**Calculated gap between filled and empty levels and maximum atomic spin moment for point defects in crystals that contain aluminium**

Here are 7 point defects in crystals that contain aluminium. The columns show gap between filled and empty levels and maximum atomic spin moment. These are calculated values. The method is LDA, and the program is VASP 6.6.1.

```
crystal    crystal structure                                      defect  gap between filled and empty levels (eV)  max. spin moment of an atom (μB)
LiAlC2O6                 R-3                   N-doped, cell of 40 atoms                                      1.03                              0.53
GaAl3N4                P-43m                Al vacancy, cell of 31 atoms                                      0.43                              0.41
AlN                 wurtzite                Al vacancy, cell of 35 atoms                                      0.17                              0.40
AlGa2InO6                 R3                In vacancy, cell of 39 atoms                                      0.00                              0.35
ScAlO3                   R3c                  Ge-doped, cell of 40 atoms                                      0.06                              0.31
AlBAs2                   R3m  As vacancy (next to 1 B), cell of 27 atoms                                      0.00                              0.21
GaAlN2                 P-4m2                  Si-doped, cell of 32 atoms                                      0.00                              0.20
```

The maximum atomic spin moment and the gap between filled and empty levels tend to rise together. A larger maximum atomic spin moment usually comes with a larger gap between filled and empty levels. Some crystals may not follow. The In vacancy in AlGa2InO6 and Ge-doped ScAlO3 break this trend. The In vacancy in AlGa2InO6 has the larger maximum atomic spin moment of the two, 0.35 μB against 0.31 μB. Yet its gap between filled and empty levels is smaller: 0.00 eV against 0.06 eV.